Transverse speed of sound and bulk modulus, computed for crystals of space group Cm

The table below lists transverse speed of sound and bulk modulus for 14 crystals of space group Cm, all calculated with PET-OMAD-S in UPET.

\begin{tabular}{lrr}
\hline
crystal & transverse speed of sound (km/s) & bulk modulus (GPa) \\
\hline
Nb2SbPS2 & 2.8 & 85 \\
Sc3Al2InN6 & 3.7 & 152 \\
BeCd4Te3Se2 & 1.7 & 47 \\
GaAlN2 & 4.7 & 189 \\
GaIn4BAs6 & 2.3 & 61 \\
In4BP5 & 2.7 & 74 \\
Y2AlGa3N6 & 3.3 & 152 \\
GeSn2TeSe3 & 1.7 & 44 \\
TiSn3TeSe3S4 & 2.0 & 37 \\
Ta5Sb3As & 2.3 & 116 \\
TaNb2W3C5 & 3.5 & 309 \\
Mg6BiSb3 & 2.0 & 43 \\
B3SbAsP & 4.4 & 135 \\
MgCdSeS & 1.9 & 52 \\
\hline
\end{tabular}

- Split by whether they contain aluminium, the crystals give mean transverse speeds of sound of 3.9 km/s for the 3 that do and 2.5 km/s for the others.
- A higher transverse speed of sound goes, on the whole, with a higher bulk modulus.
- Compared with BeCd4Te3Se2, TiSn3TeSe3S4 has a higher transverse speed of sound, 2.0 km/s against 1.7 km/s. Even so, its bulk modulus of 37 GPa is lower than that of BeCd4Te3Se2, 47 GPa.